Using VASP 6.6.1 at the PBE level, we calculated the Fermi velocity and mean nearest-neighbour distance of 9 crystals that contain magnesium. The values are listed below.

| crystal | structure | mean Fermi velocity (×10⁵ m/s) | mean nearest-neighbour distance (Å) |
|---|---|---|---|
| MgCuO2 | R-3m | 1.3 | 2.1212 |
| MgSiP2 | P3m1 | 2.5 | 2.2874 |
| MgNiBi | half-Heusler | 6.5 | 2.7174 |
| Mg2Pt | antifluorite | 9.6 | 2.7187 |
| MgAl2 | CdI2 type | 11.6 | 2.8905 |
| LaMgGa | P-6m2 | 2.9 | 2.9937 |
| MgHfTlAg | F-43m | 5.2 | 3.0064 |
| MgHf | WC type | 3.7 | 3.0421 |
| Mg3Zr | Cu3Au type | 3.4 | 3.1513 |

In this table there is no clear relation between the mean nearest-neighbour distance and the Fermi velocity. At the top of the range for Fermi velocity is MgAl2, with 11.6 ×10⁵ m/s. At the bottom is MgCuO2, with 1.3 ×10⁵ m/s.